# Defect formation energy and density of states near the Fermi level of point defects in crystals that contain rhodium

Here we collect 17 point defects in crystals that contain rhodium together with their defect formation energy and density of states near the Fermi level. Every value was calculated with r2SCAN, using the unnamed code.

| crystal | crystal structure | defect | defect formation energy (eV) | DOS within 0.4 eV of the Fermi level (states/eV per atom) |
|---|---|---|---|---|
| Pd2Rh | CdI2 type | Pd vacancy, cell of 26 atoms | 1.3 | 1.6 |
| Pt5Rh3 | I4/mmm | Rh vacancy (next to 10 Pt and 2 Rh), cell of 31 atoms | 0.8 | 1.5 |
| PtRh | R-3m | Rh vacancy, cell of 31 atoms | 1.2 | 1.5 |
| Rh | P6_3/mmc | O interstitial, cell of 37 atoms | 1.2 | 1.4 |
| Zr2Rh | I4/mcm | Rh vacancy, cell of 23 atoms | 3.1 | 1.2 |
| HfRh3 | Cu3Au type | Rh vacancy, cell of 31 atoms | 1.6 | 0.9 |
| RhRu11 | Amm2 | Ru vacancy (site 8 of 8), cell of 35 atoms | 3.0 | 0.9 |
| ThAlRh | P-62m | Th vacancy, cell of 26 atoms | 3.9 | 0.7 |
| ThGaRh | P-62m | Ga-on-Rh antisite (next to 3 Ga and 6 Th), cell of 27 atoms | 1.2 | 0.6 |
| Al6CoRh2Ru3 | Cmmm | Al vacancy (14-fold site), cell of 35 atoms | 4.4 | 0.6 |
| CuRh2Se4 | spinel | Cu vacancy, cell of 27 atoms | 0.9 | 0.5 |
| RhGe | Pnma | Rh-on-Ge antisite, cell of 32 atoms | 3.9 | 0.5 |
| ThRhSi3 | I4mm | Si vacancy (5-fold site), cell of 24 atoms | 1.7 | 0.4 |
| LaLuRh6B4 | P6/mmm | Lu-on-Rh antisite, cell of 36 atoms | 1.5 | 0.3 |
| BaSrRh4Ge4 | C2/m | Rh interstitial, cell of 31 atoms | 1.0 | 0.3 |
| LiRh2Si2 | P4/mbm | Li-on-Si antisite, cell of 30 atoms | -0.2 | 0.2 |
| Al3Rh2Ru | P4/mmm | Rh-on-Ru antisite, cell of 24 atoms | -1.0 | 0.2 |

The defect formation energy ranges from -1.0 eV for the Rh-on-Ru antisite in Al3Rh2Ru up to 4.4 eV for the Al vacancy in Al6CoRh2Ru3. If we sort the crystals by density of states near the Fermi level, their defect formation energy follows no clear pattern.